Maximum atomic spin moment and electron affinity for a set of sheets that contain chlorine

Calculated maximum atomic spin moment and electron affinity are tabulated for 7 sheets that contain chlorine. Calculations were done with rev-vdW-DF2 in VASP.

| crystal | form | max. spin moment of an atom (μB) | electron affinity (eV) |
|---|---|---|---|
| MoCl3 | single layer | 0.80 | 5.051 |
| MnGeCl6 | 2 layers | 4.37 | 5.643 |
| Ag2ReCl6 | single layer | 2.29 | 5.735 |
| NiCl2 | 2 layers | 1.42 | 5.749 |
| CoCl2 | 2 layers | 2.48 | 6.275 |
| CuCl2 | single layer | 0.47 | 6.625 |
| ScFeCl6 | single layer | 3.83 | 6.880 |

The largest maximum atomic spin moment is found for MnGeCl6 (4.37 μB), the smallest for CuCl2 (0.47 μB). The maximum atomic spin moment and the electron affinity vary independently of each other in this set, as far as can be seen.